Computed lattice parameter a and net spin moment per atom for crystals of space group Fm-3m

We ran PBEsol in CP2K on 6 crystals of space group Fm-3m. What came out is the lattice parameter a and net spin moment per atom you see in the table. The mean atomic mass is here for reference. It's fixed by the formula, not computed.

| crystal | a (Å) | net moment per atom (μB) | mean atomic mass (u) |
|---|---|---|---|
| Ba2CaIrO6 | 8.36 | 0.26 | 60.30 |
| Ba2FePbO6 | 8.29 | 0.34 | 63.37 |
| TaFePb2O6 | 7.99 | 0.50 | 74.72 |
| Ru3Si | 5.97 | 0.42 | 82.82 |
| ZrVF6 | 5.72 | 0.00 | 32.02 |
| HfVF6 | 5.69 | 0.00 | 42.93 |

Now group them. Crystals that contain oxygen: 3 of them, mean net spin moment per atom 0.37 μB. All the others: mean net spin moment per atom 0.14 μB. Put the mean atomic mass next to the net spin moment per atom. Mostly, when one goes up, so does the other. The trend isn't perfect. Compare Ru3Si with TaFePb2O6. Mean atomic mass: 82.82 u and 74.72 u. Net spin moment per atom: 0.42 μB and 0.50 μB. So Ru3Si has the higher mean atomic mass, but its net spin moment per atom is smaller.